This table collects calculated maximum zone-centre phonon frequency without LO shift and Fermi velocity for 10 crystals of space group P4/mmm that contain nickel. The calculations were carried out in VASP with PBE.

```
crystal  max. phonon at Γ, no LO shift (cm⁻¹)  mean Fermi velocity (×10⁵ m/s)
Zn2NiPd                                214.70                            5.74
Zn2GaNi                                215.58                            7.98
Ni2CN                                  228.50                            3.41
AlTlNi2                                230.06                            6.48
NiPd                                   236.52                            2.71
TaNi2Ru                                251.87                            2.44
AlInNi2                                256.92                            6.95
FeNi2Mo                                265.10                            3.35
AlNi2Si                                350.12                            7.77
CoNiB2                                 439.86                            4.22
```

Looking at the maximum zone-centre phonon frequency without LO shift, the two ends of the range are CoNiB2 at 439.86 cm⁻¹ and Zn2NiPd at 214.70 cm⁻¹. Knowing the maximum zone-centre phonon frequency without LO shift of a crystal in this table does not say much about its Fermi velocity. Ni2CN (maximum zone-centre phonon frequency without LO shift 228.50 cm⁻¹) and AlTlNi2 (maximum zone-centre phonon frequency without LO shift 230.06 cm⁻¹) are nearly identical in maximum zone-centre phonon frequency without LO shift but not in Fermi velocity, which is 3.41 ×10⁵ m/s and 6.48 ×10⁵ m/s respectively.